The calculations used vdW-DF-cx in SIESTA and cover 7 films with (001) faces. For each, the table gives the electron affinity, ionisation energy and minimum direct gap. All structures were first relaxed with PBE, a method other than the one used here.

| crystal | crystal structure | film | electron affinity (eV) | ionisation energy (eV) | minimum direct gap (eV) |
|---|---|---|---|---|---|
| Si(001) | diamond | 8.2 Å, H-capped | 3.7 | 5.199 | 1.483 |
| Si2Ge(001) | C2/m | 19.2 Å, H-capped | 3.7 | 4.470 | 0.851 |
| Zr5S2O8(001) | – | 14 Å, S at the surface | 4.6 | 6.633 | 2.053 |
| ZrO2(001) | – | 14 Å, O at the surface | 2.7 | 5.651 | 3.088 |
| Zr5Se2O8(001) | – | 14 Å, Se at the surface | 4.6 | 6.169 | 1.572 |
| ScAl2InO6(001) | P2_1/c | 7.7 Å | 4.8 | 6.008 | 1.268 |
| SiGeO4(001) | P2_1/c | 4.7 Å | 4.0 | 8.091 | 4.087 |

In most cases, the crystals with the higher ionisation energy also have the larger minimum direct gap. A departure from this pattern appears for Zr5Se2O8(001) and ZrO2(001). The ionisation energy is higher for Zr5Se2O8(001) (6.169 eV) than for ZrO2(001) (5.651 eV), yet the minimum direct gap is smaller for Zr5Se2O8(001) (1.572 eV) than for ZrO2(001) (3.088 eV). Of all crystals listed, SiGeO4(001) has the largest minimum direct gap (4.087 eV), while Si2Ge(001) has the smallest minimum direct gap (0.851 eV).